## Computed band gaps for selected crystals of space group R3m that contain selenium

The values in the table were not taken from experiment but calculated with r2SCAN+rVV10 in VASP 6.6.1: they gave the band gaps of 19 crystals of space group R3m that contain selenium. The structures used here had first been relaxed with a different method, PBEsol. The mean atomic mass in the table was not a result of the calculations but followed directly from the formula.

| crystal | band gap (eV) | mean atomic mass (u) |
|---|---|---|
| Hg5Te4Se | 0.000 | 159.23 |
| Hg2TeSe | 0.000 | 151.94 |
| CdPbTeSe | 0.271 | 131.55 |
| GeBi2Te2Se2 | 0.000 | 129.10 |
| YBiTeSe | 0.000 | 126.11 |
| Cd4Te3Se | 0.782 | 113.93 |
| GeSb2Te2Se2 | 0.000 | 104.18 |
| YInTeSe | 0.205 | 102.57 |
| GeSnTeSe | 0.259 | 99.48 |
| ZnHgSeS | 0.239 | 94.25 |
| YAsTeSe | 0.000 | 92.60 |
| Co3Sn2TeSe | 0.000 | 88.68 |
| Sc2GeTe2Se2 | 0.000 | 82.24 |
| Cd5Se2S3 | 1.067 | 81.62 |
| Zn4CdSe5 | 1.402 | 76.88 |
| Sn4TeSeS6 | 0.420 | 72.81 |
| ZnCdSeS | 1.094 | 72.21 |
| Zn2SeS | 2.064 | 60.45 |
| Zn5Se2S3 | 2.008 | 58.10 |

Taking only the 13 crystals that contain tellurium, we obtained a mean band gap of 0.149 eV, compared with 1.312 eV for all others. When the crystals were compared by band gap and by mean atomic mass, a larger band gap was mostly matched by a lower mean atomic mass.

This did not hold for CdPbTeSe and YAsTeSe. Although the band gap was larger for CdPbTeSe (0.271 eV) than for YAsTeSe (0.000 eV), the mean atomic mass of CdPbTeSe (131.55 u) was higher than that of YAsTeSe (92.60 u). We also recorded an exception for Cd4Te3Se against Sc2GeTe2Se2. With band gap values of 0.782 eV and 0.000 eV, Cd4Te3Se was the one with the larger band gap, but its mean atomic mass (113.93 u) was higher than that of Sc2GeTe2Se2 (82.24 u).